## Maximum gap near the Fermi level and maximum atomic spin moment for a set of point defects in crystals that contain oxygen

Listed: maximum gap near the Fermi level and maximum atomic spin moment of 7 point defects in crystals that contain oxygen, computed with r2SCAN+D4 in the unnamed plane-wave code.

| crystal | crystal structure | defect | max. gap near the Fermi level (eV) | max. spin moment of an atom (μB) |
|---|---|---|---|---|
| BaCu3O4 | Cmmm | 16.7% Li | 0.375 | 0.579 |
| MgO | rock salt | N-doped, cell of 32 atoms | 4.843 | 0.576 |
| AlAgO2 | R-3m | P-doped, cell of 52 atoms | 0.791 | 0.354 |
| ZnO | rock salt | P-doped, cell of 54 atoms | 0.728 | 0.255 |
| BiSeO | I4/mmm | As-doped, cell of 30 atoms | 0.330 | 0.186 |
| K2O | antifluorite | Cu interstitial, cell of 49 atoms | 1.301 | 0.135 |
| BaO2 | I4/mmm | far pair of B dopants, cell of 24 atoms | 2.176 | 0.084 |

No clear relation between the maximum gap near the Fermi level and the maximum atomic spin moment is seen in this table. Of all entries, BaCu3O4 with 16.7% Li has the largest maximum atomic spin moment (0.579 μB) and BaO2 (far pair of B dopants) the smallest (0.084 μB).